**Table of band gaps for crystals that contain chlorine**

For 10 crystals that contain chlorine I ran LDA calculations in GPAW. The table shows the resulting band gaps. I took the crystal structures from an earlier relaxation with r2SCAN+D3(BJ) and did not relax them again. I didn't compute the mean atomic mass. It is simply worked out from the formula.

| crystal | structure | band gap (eV) | mean atomic mass (u) |
|---|---|---|---|
| CuBiSeCl2 | Cmcm | 0.622 | 84 |
| Cd3Br4Cl2 | P-1 | 2.645 | 81 |
| Cs2CdCl2F2 | P4/mmm | 3.139 | 70 |
| Cu2WP2Cl2 | Fmm2 | 0.159 | 63 |
| ZrCl3 | P6_3/mcm | 0.000 | 49 |
| ZrTiP2Cl2 | Pm | 1.405 | 45 |
| VClO | Pmmn | 0.000 | 34 |
| SiCl3 | C2/m | 4.689 | 34 |
| CCl4 | C2/c | 4.454 | 31 |
| H5C9Cl | P-1 | 1.118 | 10 |

I can't see any clear relation between the mean atomic mass and the band gap in this table.